The table lists mean nearest-neighbour distance and surface energy for 10 films with (110) faces. All values were calculated at the PET-OMAD-S level with UPET.

<table>
<tr><th>crystal</th><th>crystal structure</th><th>film</th><th>mean nearest-neighbour distance (Å)</th><th>surface energy (J/m²)</th></tr>
<tr><td>Ca(110)</td><td>fcc</td><td>5.8 Å</td><td>3.73</td><td>0.5</td></tr>
<tr><td>In(110)</td><td>fcc</td><td>11.8 Å</td><td>3.20</td><td>0.5</td></tr>
<tr><td>PbS(110)</td><td>rock salt</td><td>8.3 Å</td><td>2.73</td><td>0.3</td></tr>
<tr><td>IrSn2(110)</td><td>fluorite</td><td>9.0 Å</td><td>2.68</td><td>1.0</td></tr>
<tr><td>TaAs2(110)</td><td>C2/m</td><td>6.2 Å</td><td>2.60</td><td>1.5</td></tr>
<tr><td>MoSiGe(110)</td><td>I4mm</td><td>6.9 Å</td><td>2.57</td><td>1.9</td></tr>
<tr><td>MgS(110)</td><td>rock salt</td><td>7.3 Å</td><td>2.46</td><td>0.9</td></tr>
<tr><td>Sc4InN5(110)</td><td>I4/mmm</td><td>9.0 Å</td><td>2.19</td><td>1.2</td></tr>
<tr><td>MgHfN2(110)</td><td>I-42d</td><td>8.6 Å</td><td>2.02</td><td>1.8</td></tr>
<tr><td>TaBO4(110)</td><td>I4_1/amd</td><td>6.6 Å</td><td>1.58</td><td>1.7</td></tr>
</table>

The surface energy and the mean nearest-neighbour distance tend to move in opposite directions. Compare TaAs2(110) (surface energy 1.5 J/m², mean nearest-neighbour distance 2.60 Å) with MgS(110) (surface energy 0.9 J/m², mean nearest-neighbour distance 2.46 Å). Here the crystal with the higher surface energy has the larger mean nearest-neighbour distance. Likewise, MoSiGe(110) and Sc4InN5(110) do not follow the tendency. The surface energy is higher for MoSiGe(110) (1.9 J/m²) than for Sc4InN5(110) (1.2 J/m²). The mean nearest-neighbour distance of MoSiGe(110) is nonetheless larger (2.57 Å vs. 2.19 Å). Of all entries, MoSiGe(110) has the highest surface energy, 1.9 J/m². PbS(110) has the lowest one, 0.3 J/m².